**Calculated band gaps of crystals of space group Amm2**

The values below are calculated, not measured. They give the band gaps of 10 crystals of space group Amm2, from PBEsol runs in the unnamed code. The mean atomic mass is not a calculated result. It follows from the formula.

<table>
<tr><th>crystal</th><th>mean atomic mass (u)</th><th>band gap (eV)</th></tr>
<tr><td>Cs</td><td>132.9</td><td>0.0</td></tr>
<tr><td>CsI</td><td>129.9</td><td>3.8</td></tr>
<tr><td>CsPbCl3</td><td>89.3</td><td>2.1</td></tr>
<tr><td>RbBr</td><td>82.7</td><td>4.0</td></tr>
<tr><td>AlRu</td><td>64.0</td><td>0.0</td></tr>
<tr><td>CaCo2</td><td>52.6</td><td>0.0</td></tr>
<tr><td>Ni3Si</td><td>51.0</td><td>0.0</td></tr>
<tr><td>YN2</td><td>39.0</td><td>0.0</td></tr>
<tr><td>KNbO3</td><td>36.0</td><td>2.0</td></tr>
<tr><td>CrO3</td><td>25.0</td><td>1.6</td></tr>
</table>

No clear pattern connects the band gap with the mean atomic mass in this table.